Table of density of states near the Fermi level, change in volume per atom and distance to the site's neighbours for point defects in crystals that contain tungsten

This table collects density of states near the Fermi level, change in volume per atom and distance to the site's neighbours for 15 point defects in crystals that contain tungsten, all obtained from PBEsol calculations in VASP 6.6.1.

| crystal | crystal structure | defect | DOS within 0.4 eV of the Fermi level (states/eV per atom) | change in volume (%) | mean distance to neighbours (Å) |
|---|---|---|---|---|---|
| WMoSi2Ge2 | P4mm | Cr-doped, cell of 24 atoms | 0.2 | −1.2 | 2.6157 |
| HfW2 | cubic Laves | V-doped, cell of 24 atoms | 0.5 | −1.1 | 3.1258 |
| HfWC | P3m1 | N-doped, cell of 27 atoms | 0.4 | −0.3 | 2.1835 |
| RbKWCl6 | F-43m | Mo-doped, cell of 36 atoms | 0.8 | 0.1 | 2.3752 |
| Nb3W3C5 | Cm | 16.7% Sc | 0.4 | 0.2 | 2.2098 |
| Ti2NbWO8 | Pm | 6.25% F | 0.4 | 0.8 | 2.1319 |
| Nb2W3C2N3 | P3m1 | 25% Hf | 0.3 | 0.9 | 2.3285 |
| Ti2TaWN4 | P3m1 | B-doped, cell of 32 atoms | 0.4 | 1.0 | 2.1913 |
| Ta2WMoP4 | Cm | 12.5% As | 0.4 | 1.3 | 2.5338 |
| W3MoSi8 | Cmmm | 12.5% Ge | 0.1 | 1.4 | 2.6500 |
| TaWMoN3 | P3m1 | O-doped, cell of 24 atoms | 0.3 | 1.8 | 2.3251 |
| WN | WC type | P-doped, cell of 36 atoms | 0.5 | 2.6 | 2.3273 |
| WMoC | I-4m2 | P-doped, cell of 30 atoms | 0.4 | 2.8 | 2.3074 |
| Nb2WCN2 | P3m1 | S-doped, cell of 24 atoms | 0.1 | 3.5 | 2.3309 |
| Nb2WMoO8 | Pmmm | 12.5% As | 0.5 | 16.5 | 2.5576 |

Nb2WMoO8 with 12.5% As has the largest change in volume per atom in the table, 16.5 %, and Cr-doped WMoSi2Ge2 the smallest, −1.2 %. No clear relation between the change in volume per atom and the density of states near the Fermi level is apparent in these data.